**Calculated substitution energy, distance to the site's neighbours and change in volume per atom across point defects in crystals that contain tin**

For 10 point defects in crystals that contain tin, the table reports substitution energy, distance to the site's neighbours and change in volume per atom. All entries come from MACE-MPA-0 calculations run in MACE.

| crystal | crystal structure | defect | substitution energy (eV) | mean distance to neighbours (Å) | change in volume (%) |
|---|---|---|---|---|---|
| Zr3Sn | Pm-3n | Ge-doped, cell of 32 atoms | 0.0 | 3.0735 | -1.037 |
| SnPbTeS | R3m | As-doped, cell of 28 atoms | 0.8 | 3.0851 | -0.732 |
| ScAgSn | P-62m | In-doped, cell of 27 atoms | 0.3 | 2.9076 | -0.040 |
| GeSn5 | Cm | Sb-doped, cell of 24 atoms | 0.2 | 2.8777 | 0.177 |
| Au5Sn | R32 | Sb-doped, cell of 24 atoms | 0.4 | 3.0167 | 0.296 |
| Si3Ge3Sn2 | P3m1 | Ga-doped, cell of 32 atoms | -0.2 | 2.4951 | 0.519 |
| RbSn2AsBr2 | P-6m2 | Te-doped, cell of 24 atoms | 1.2 | 3.3648 | 0.708 |
| SnS2 | Fd-3m | Ge-doped, cell of 24 atoms | 2.1 | 2.8105 | 1.091 |
| HfSnO4 | Cmmm | Bi-doped, cell of 24 atoms | 7.8 | 2.2398 | 2.963 |
| Ba2ZrSnO6 | Fm-3m | Cl-doped, cell of 40 atoms | 3.1 | 2.4072 | 3.068 |

Across the table, change in volume per atom mostly increases along with substitution energy, so a higher substitution energy tends to mean a larger change in volume per atom. As-doped SnPbTeS and Ga-doped Si3Ge3Sn2 run against this tendency: As-doped SnPbTeS has the higher substitution energy of the two (0.8 eV against -0.2 eV), yet its change in volume per atom is smaller (-0.732 % against 0.519 %). At 7.8 eV, the substitution energy of Bi-doped HfSnO4 is the highest listed. Ga-doped Si3Ge3Sn2 sits at the other end with -0.2 eV.

All defects are neutral. Their energies refer to atoms exchanged with the pure elements.